This page collects calculated mean nearest-neighbour distance and formation energy for 10 crystals that contain tungsten. The calculations used PBEsol in VASP 6.6.1.

<table>
<tr><th>crystal</th><th>structure</th><th>mean nearest-neighbour distance (Å)</th><th>formation energy (eV/atom)</th></tr>
<tr><td>WP2</td><td>Cmc2_1</td><td>2.265</td><td>-0.48</td></tr>
<tr><td>TiNb2WO8</td><td>Cm</td><td>1.919</td><td>-2.53</td></tr>
<tr><td>TiWO5</td><td>I4mm</td><td>1.849</td><td>-2.44</td></tr>
<tr><td>ReW3O12</td><td>Cm</td><td>1.843</td><td>-2.06</td></tr>
<tr><td>Ti3Al2W3C4</td><td>P-3m1</td><td>2.215</td><td>-0.54</td></tr>
<tr><td>Nb4W3</td><td>R3m</td><td>2.736</td><td>0.35</td></tr>
<tr><td>W6C5</td><td>C2/m</td><td>2.141</td><td>0.07</td></tr>
<tr><td>TaAgW2</td><td>Cmm2</td><td>2.722</td><td>0.20</td></tr>
<tr><td>WGe2SnO8</td><td>P2/m</td><td>1.919</td><td>-1.76</td></tr>
<tr><td>Na6WSnO8</td><td>P2</td><td>2.091</td><td>-1.91</td></tr>
</table>

The mean nearest-neighbour distance ranges from 1.843 Å for ReW3O12 to 2.736 Å for Nb4W3. In this table, mean nearest-neighbour distance and formation energy tend to rise together. TiNb2WO8 breaks the pattern when set beside ReW3O12. Its mean nearest-neighbour distance is larger (1.919 Å against 1.843 Å). Its formation energy, however, is lower (-2.53 eV/atom against -2.06 eV/atom).